Using Quantum ESPRESSO 7.5 and rev-vdW-DF2, we calculated the volume per atom, minimum optical phonon frequency, maximum zone-centre phonon frequency without LO shift and density for 6 crystals of space group P4mm that contain oxygen, and the table shows the results.

```
crystal  volume per atom (Å³)  min. optical phonon at Γ (cm⁻¹)  max. phonon at Γ, no LO shift (cm⁻¹)  density (g/cm³)
LiBiO2                 14.161                           214.65                                 469.0            7.268
ZnSnO2                 17.301                           145.27                                 516.7            5.185
LiSbO2                 14.891                           237.55                                 517.1            4.480
LiPO2                  11.213                          -325.98                                 586.4            2.588
LiAsO2                 12.368                          -123.17                                 590.9            3.822
PbTiO3                 12.952                            93.66                                 670.9            7.771
```

Crystals with a higher minimum optical phonon frequency tend to have a larger volume per atom as well, though not in every case. Not every crystal fits. LiBiO2 has a minimum optical phonon frequency of 214.65 cm⁻¹ and ZnSnO2 one of 145.27 cm⁻¹, so the minimum optical phonon frequency of LiBiO2 is higher. Yet the volume per atom of LiBiO2 is smaller: 14.161 Å³ against 17.301 Å³. In LiPO2 11.213 Å³, LiAsO2 12.368 Å³, LiSbO2 14.891 Å³, LiBiO2 14.161 Å³, only one element changes as it moves down its group, and the volume per atom does not follow a single trend. ZnSnO2 has the largest volume per atom in the table, at 17.301 Å³, and LiPO2 the smallest, at 11.213 Å³. Phonon frequencies below zero in the table are really imaginary ones, listed as negative numbers for convenience. Wherever they appear, the structure as given is not stable.